Calculations with PBEsol, carried out in VASP 6.6.1, gave the density, net spin moment per atom and formation energy of 14 crystals that contain copper shown in the table.

| crystal | structure | density (g/cm³) | net moment per atom (μB) | formation energy (eV/atom) |
|---|---|---|---|---|
| Co3Cu3Sn2 | Amm2 | 9.728 | 0.2 | 0.040 |
| GaCuSn2O6 | Pmm2 | 6.515 | 0.0 | −1.262 |
| V2CuSe4 | spinel | 5.909 | 0.4 | −0.557 |
| Li4In2CoCu | R3m | 5.381 | 0.0 | −0.116 |
| MgCuF4 | Cmmm | 4.094 | 0.2 | −2.495 |
| CoCu4Ru | P4/mmm | 8.348 | 0.5 | 0.848 |
| CoCu4Ag | R-3m | 8.001 | 0.3 | 0.637 |
| MgZn2CuO4 | P3m1 | 5.018 | 0.0 | −1.515 |
| CrCuSe2 | R3m | 6.173 | 0.8 | −0.326 |
| ZrTiCu2 | Cm | 7.217 | 0.0 | −0.074 |
| FeCoCu | P3m1 | 9.127 | 1.2 | 0.117 |
| CoCuW4 | R-3m | 15.140 | 0.2 | 0.923 |
| FeCuP2O7 | C2 | 4.098 | 0.5 | −1.784 |
| CoCu2Sn | P4mm | 9.412 | 0.2 | 0.131 |

The highest formation energy in the set belonged to CoCuW4, at 0.923 eV/atom, while MgCuF4 had the lowest formation energy, at −2.495 eV/atom. When the crystals were compared pairwise, the one with the higher formation energy usually also had the higher density.

Compared with GaCuSn2O6, Li4In2CoCu had a higher formation energy (−0.116 eV/atom against −1.262 eV/atom) but a lower density (5.381 g/cm³ against 6.515 g/cm³), contrary to the trend. The 7 crystals that contain cobalt had a mean formation energy of 0.369 eV/atom, compared with −1.145 eV/atom for the remainder.